For 14 crystals that contain selenium, we calculated the volume per atom and Young's modulus with r2SCAN+rVV10, using the unnamed plane-wave code, and gathered the results in the table. Mean atomic masses need no calculations of this kind, since the formula fixes them.

\begin{tabular}{lrrr}
\hline
crystal & mean atomic mass (u) & volume per atom (Å³) & Young's modulus (GPa) \\
\hline
GeSnPb6Se8 (Cm) & 129.14 & 30.53 & 32.0 \\
HgSe (zinc blende) & 139.78 & 29.01 & 34.9 \\
ZnCoSe2 (P-4m2) & 70.56 & 21.86 & 40.7 \\
SnSeS (P3m1) & 76.58 & 24.68 & 51.0 \\
Sn2SeS (Pmc2\_1) & 87.11 & 25.95 & 51.0 \\
ZnHgSeS (P3m1) & 94.25 & 23.93 & 53.2 \\
TiSnSeS3 (P3m1) & 56.95 & 22.02 & 59.4 \\
WMoSe6 (Amm2) & 94.20 & 24.36 & 65.0 \\
Pb3TeSeS (P3m1) & 143.37 & 29.62 & 74.8 \\
Mo4Te3Se4S (P3m1) & 92.88 & 22.06 & 79.9 \\
GaCuSe2 (P-4m2) & 72.80 & 21.50 & 82.6 \\
Cd2SeS (P4/mmm) & 83.96 & 21.33 & 98.0 \\
ZnBe3Te2SeS (Cm) & 57.33 & 20.22 & 106.7 \\
TaSe2 (Pa-3) & 112.96 & 21.30 & 112.4 \\
\hline
\end{tabular}

The volume per atom generally moves against the Young's modulus. Crystals with a higher Young's modulus mostly show a smaller volume per atom, even if not all of them do. Pb3TeSeS and ZnCoSe2 go against this trend. Pb3TeSeS has the higher Young's modulus (74.8 GPa against 40.7 GPa), yet its volume per atom is larger, at 29.62 Å³ against 21.86 Å³.

No crystal in the table exceeds the Young's modulus of TaSe2, at 112.4 GPa, and none falls below that of GeSnPb6Se8, at 32.0 GPa. Split the table in two. The 4 crystals that contain tin average 48.4 GPa in Young's modulus, the others 74.8 GPa.